Table of maximum atomic spin moment, density of states near the Fermi level and formation energy for crystals of space group I4mm

For 17 crystals of space group I4mm, we calculated the maximum atomic spin moment, density of states near the Fermi level and formation energy with PBE in VASP, and the results are gathered in the table below.

| crystal | max. spin moment of an atom (μB) | DOS within 0.2 eV of the Fermi level (states/eV per atom) | formation energy (eV/atom) |
|---|---|---|---|
| CoNiCu | 1.688 | 0.930 | 0.063 |
| Fe2NiNO | 3.450 | 0.829 | -0.250 |
| K2OsBrF5 | 1.564 | 0.607 | -1.999 |
| ZrTiCrN3 | 2.457 | 0.400 | -1.269 |
| K2OsI5Br | 1.390 | 0.577 | -0.739 |
| SmYCuO4 | 4.925 | 0.761 | -2.549 |
| Al2CoNiRu | 1.738 | 0.746 | -0.249 |
| SrCaIrO4 | 0.375 | 0.478 | -1.925 |
| PrInPdO4 | 1.667 | 0.626 | -1.745 |
| K2OsBrCl5 | 1.456 | 0.620 | -1.145 |
| KLaCrO4 | 1.896 | 0.704 | -2.376 |
| Co3Ni2Pd2 | 1.848 | 1.315 | 0.037 |
| Fe2Co2Au3 | 2.837 | 0.997 | 0.120 |
| Fe2Co3Ni2 | 2.515 | 0.984 | 0.010 |
| Fe2Co2Pt3 | 2.840 | 0.839 | -0.110 |
| GdCo2SiGe | 6.792 | 0.666 | -0.707 |
| SrCo2SeC | 0.164 | 0.724 | -0.292 |

The highest density of states near the Fermi level in the table belongs to Co3Ni2Pd2 (1.315 states/eV per atom). The lowest density of states near the Fermi level belongs to ZrTiCrN3 (0.400 states/eV per atom). There is a general tendency for the density of states near the Fermi level to be higher in crystals whose formation energy is higher. An exception appears with K2OsI5Br and SmYCuO4. The density of states near the Fermi level of K2OsI5Br is lower (0.577 states/eV per atom, against 0.761 states/eV per atom for SmYCuO4), even though K2OsI5Br has the higher formation energy (-0.739 eV/atom, against -2.549 eV/atom).